### Calculated effective hole mass, band gap, volume per atom and density for crystals of four elements

The table below lists 10 crystals of four elements. For each crystal it gives the effective hole mass, band gap, volume per atom and density. All values were calculated with PBE in VASP.

```
crystal              hole mass (mₑ)  band gap (eV)  volume per atom (Å³)  density (g/cm³)
SiGe2Sn3C6 (Cm)                 0.3            1.2                14.001            5.945
Cd3Pb3Te4Se2 (P3m1)             0.4            0.6                39.526            5.697
SrLuCuS3 (Cmcm)                 0.6            1.3                21.392            5.464
Na2Al3AgO6 (C2/m)               1.1            2.0                10.220            4.479
Mg2Pb4SeS5 (P3m1)               1.2            1.3                31.760            4.865
SrCaZr2O6 (Cmmm)                1.3            3.3                13.874            4.861
KYHf2O6 (P4/mmm)                1.6            3.1                13.678            7.053
LuScIn2O6 (P-3m1)               1.6            1.9                13.661            6.631
TiGeN2O (Cc)                    2.0            2.5                15.829            3.452
Cs4LiAgBi2 (Amm2)               3.4            0.6                46.366            4.765
```

Look at SrCaZr2O6 and LuScIn2O6. They nearly share the same volume per atom: 13.874 Å³ against 13.661 Å³. But the band gap of SrCaZr2O6 is 3.3 eV, while that of LuScIn2O6 is 1.9 eV. The volume per atom and the band gap tend to move in opposite directions. Where the volume per atom is larger, the band gap is usually smaller. A few crystals may not follow this. Take SrCaZr2O6 and Na2Al3AgO6 as a counterexample. Their volume per atom values are 13.874 Å³ and 10.220 Å³. Their band gap values are 3.3 eV and 2.0 eV. So SrCaZr2O6 has the larger volume per atom, but its band gap is larger. Now split the table into two groups. 5 crystals contain oxygen. Their mean band gap is 2.6 eV. The remaining crystals have a mean band gap of 1.0 eV. Band gaps calculated with PBE are usually smaller than measured ones.